Calculations with PBE in Quantum ESPRESSO give the densities of states near the Fermi level of 13 crystals of space group Pmmm. The table collects the results. Unlike the other columns, the mean atomic mass requires no calculation. The formula determines it.

```
crystal	mean atomic mass (u)	DOS within 0.2 eV of the Fermi level (states/eV per atom)
ZrHfTi2N4	52.7	0.41
Ni3Cu	59.9	1.44
MgZnHg2O4	69.4	0.16
MnCoNiPd	69.7	1.04
CoCu2Ag	73.5	0.92
HfTi3	80.5	1.69
ZrWSi2	82.8	0.55
Hf2TaVSi4	87.7	0.54
FeCoNiRe	89.9	1.32
FeCoNiPt	92.1	0.73
TaCoRuMo	109.2	1.07
Fe2Co3Au3	109.9	0.84
TaNbRu2	119.0	1.10
```

The table gives no sign of a clear link between the density of states near the Fermi level and the mean atomic mass. At the top of the range lies HfTi3, with a density of states near the Fermi level of 1.69 states/eV per atom. At the bottom lies MgZnHg2O4, with 0.16 states/eV per atom.